I ran PBE calculations in CP2K 2026.2 for 10 crystals that contain chromium and collected their density of states near the Fermi level and net spin moment per atom in the table below. Before these calculations I had relaxed all crystal structures with LDA.

```
crystal     structure  DOS within 0.2 eV of the Fermi level (states/eV per atom)  net moment per atom (μB)
TaNbCrC3         I4mm                                                       0.33                      0.34
TaNbCr2CN3       P4mm                                                       0.40                      0.57
ZrCr4N5        I4/mmm                                                       0.66                      1.05
CrCuSe2           R3m                                                       0.11                      0.75
Cr2SeO          P-4m2                                                       0.23                      1.47
Cr2CO            R-3m                                                       0.91                      0.69
MnCrGa2       Heusler                                                       0.55                      1.07
CrSb        NiAs type                                                       0.52                      1.34
MnCrGe2       Heusler                                                       0.38                      0.71
Mn2CrGaN       P4/mmm                                                       0.78                      0.45
```

I get the largest net spin moment per atom for Cr2SeO, at 1.47 μB, and the smallest net spin moment per atom for TaNbCrC3, at 0.34 μB. I see no clear relation between net spin moment per atom and density of states near the Fermi level in this table.